Computed values for crystals that contain lead: volume per atom and density

The table summarizes PBEsol results from SIESTA 5.4.2 for the volume per atom and density of 13 crystals that contain lead.

\begin{tabular}{lrrr}
\hline
crystal & structure & volume per atom (Å³) & density (g/cm³) \\
\hline
Sr2PbO4 & I4/mmm & 16.451 & 6.4 \\
SrZr2PbO6 & Fm-3m & 14.190 & 6.7 \\
Pb2ClF3 & R3m & 20.844 & 6.7 \\
CdPbS2 & R-3m & 22.611 & 7.0 \\
CaSn2PbO6 & P4/mmm & 13.571 & 7.1 \\
La2SnPbO6 & P4/mmm & 15.539 & 7.5 \\
In9Pb & C2 & 26.674 & 7.7 \\
CdPbTe2 & P4/mmm & 30.213 & 7.9 \\
Pb2TeSe & R-3m & 31.353 & 8.2 \\
HgPbSeS & R3m & 24.240 & 8.9 \\
Au2PbSbP & Amm2 & 25.389 & 9.9 \\
AuSn2Pb2 & Ccc2 & 27.060 & 10.4 \\
TlPb & R-3m & 29.895 & 11.4 \\
\hline
\end{tabular}

There is a general trend for the density to be higher where the volume per atom is larger. Still, there are departures from the trend, such as Sr2PbO4 and CaSn2PbO6. Here Sr2PbO4 has the larger volume per atom, at 16.451 Å³ against 13.571 Å³, while its density is lower, at 6.4 g/cm³ against 7.1 g/cm³. The tendency fails for CdPbTe2 and Au2PbSbP too. Here CdPbTe2 is the one with the larger volume per atom, 30.213 Å³ as opposed to 25.389 Å³, while its density is lower than that of Au2PbSbP (7.9 g/cm³ and 9.9 g/cm³). A useful relation throughout is that density equals mean atomic mass over volume per atom. Taking the mass in u and the volume in Å³, a factor of 1.6605 converts the result to g/cm³. The highest density in the table belongs to TlPb (11.4 g/cm³), and the lowest to Sr2PbO4 (6.4 g/cm³).